The table covers 9 crystals that contain scandium. Their band gap and volume per atom were obtained from calculations with r2SCAN in GPAW 26.7.0. These calculations do not show whether all of these crystals can be made. Some exist only on paper.

```
crystal,structure,band gap (eV),volume per atom (Å³)
ScGeBiTe4,I-4m2,0.00,31.6
Sc4AsP3,Pm-3m,0.00,19.3
ScZn,CsCl type,0.00,18.5
ScZr3S4,Pm-3m,0.00,17.8
ScAlAg2,Heusler,0.00,17.7
YScIn2N4,P4mm,1.01,12.9
NaScF4,R-3m,6.90,12.0
ScF3,P-3m1,6.34,12.0
ScGa2InO6,R3,3.43,10.9
```

Of all entries, the volume per atom is largest for ScGeBiTe4, at 31.6 Å³, and smallest for ScGa2InO6, at 10.9 Å³. Where the volume per atom is larger, the band gap is usually smaller. Compare NaScF4 and ScGa2InO6: volume per atom 12.0 Å³ and 10.9 Å³, band gap 6.90 eV and 3.43 eV. Despite the larger volume per atom, NaScF4 has the larger band gap.